Point defects in crystals that contain scandium: maximum shift of a host atom, gap between filled and empty levels and outward shift of the neighbours

VASP was used with PBEsol to calculate the maximum shift of a host atom, gap between filled and empty levels and outward shift of the neighbours of the 9 point defects in crystals that contain scandium tabulated below.

| crystal | crystal structure | defect | max. shift of a host atom (Å) | gap between filled and empty levels (eV) | mean outward shift of neighbours (Å) |
|---|---|---|---|---|---|
| ScInN2 | R-3m | N vacancy, −2% biaxial strain in the (0001) plane, cell of 27 atoms | 0.106 | 0.00 | 0.0 |
| Sc3AlN4 | C2/m | N vacancy (next to 2 Al and 4 Sc), cell of 47 atoms | 0.124 | 0.00 | 0.1 |
| Sc2ZnSiO6 | P2_1/c | Si-on-Zn antisite, cell of 40 atoms | 0.289 | 0.00 | -0.2 |
| ScGaN2 | Imma | Ga vacancy (site 1 of 2), cell of 31 atoms | 0.226 | 0.00 | 0.1 |
| ScInCu2O4 | R-3m | Cu-on-In antisite, cell of 32 atoms | 0.133 | 0.09 | -0.1 |
| Sc5Al3N8 | Cmm2 | Sc-on-Al antisite (site 1 of 2), cell of 32 atoms | 0.077 | 0.30 | 0.1 |
| YSc4In2N7 | Cm | Y-on-Sc antisite (site 4 of 4), cell of 28 atoms | 0.079 | 0.78 | 0.1 |
| Sc4ZrHfO10 | Amm2 | O vacancy (next to 2 Sc and 1 Zr), cell of 31 atoms | 0.107 | 0.82 | 0.0 |
| Sc2AlGaN4 | I-4 | Ga-on-Al antisite, cell of 32 atoms | 0.052 | 2.70 | 0.1 |

Sorting the table by gap between filled and empty levels shows that the maximum shift of a host atom is mostly smaller where the gap between filled and empty levels is larger, though not in every case. One counter-example is the Cu-on-In antisite in ScInCu2O4, whose gap between filled and empty levels of 0.09 eV is larger than the 0.00 eV of the N vacancy in ScInN2. Even so, its maximum shift of a host atom is larger, at 0.133 Å compared with 0.106 Å.